Density of states near the Fermi level, degree of spin polarisation near the Fermi level and net spin moment per atom of crystals of space group Pm-3m

We calculated the density of states near the Fermi level, degree of spin polarisation near the Fermi level and net spin moment per atom of 9 crystals of space group Pm-3m with r2SCAN, using VASP. The results are collected in the table. Structure relaxation had been done in advance, with PBE.

```
crystal  DOS within 0.2 eV of the Fermi level (states/eV per atom)  degree of spin polarisation (%)  net moment per atom (μB)
Mn3GaP                                                       0.306                             50.3                       2.2
Gd3AlC                                                       0.409                             18.5                       4.3
Mn3ZnN                                                       0.471                             27.8                       1.9
Mn3GaC                                                       0.577                             20.4                       1.7
Mn3GaN                                                       0.594                             44.1                       1.7
ZnFe3N                                                       0.670                             71.9                       1.4
ZnFe3C                                                       0.765                             61.6                       1.4
Co4N                                                         0.976                             80.0                       1.4
Ni4N                                                         1.407                             72.8                       0.4
```

Ni4N came out with the highest density of states near the Fermi level, 1.407 states/eV per atom, while Mn3GaP had the lowest density of states near the Fermi level, 0.306 states/eV per atom. There was a general trend in the table for the density of states near the Fermi level to be lower when the net spin moment per atom was larger. An exception to this was found in Gd3AlC compared with Mn3GaP: 4.3 μB against 2.2 μB for the net spin moment per atom, which is larger for Gd3AlC, but 0.409 states/eV per atom against 0.306 states/eV per atom for the density of states near the Fermi level, which is higher for Gd3AlC. For the 4 crystals that contain manganese, the mean density of states near the Fermi level came to 0.487 states/eV per atom, compared with 0.845 states/eV per atom for the others.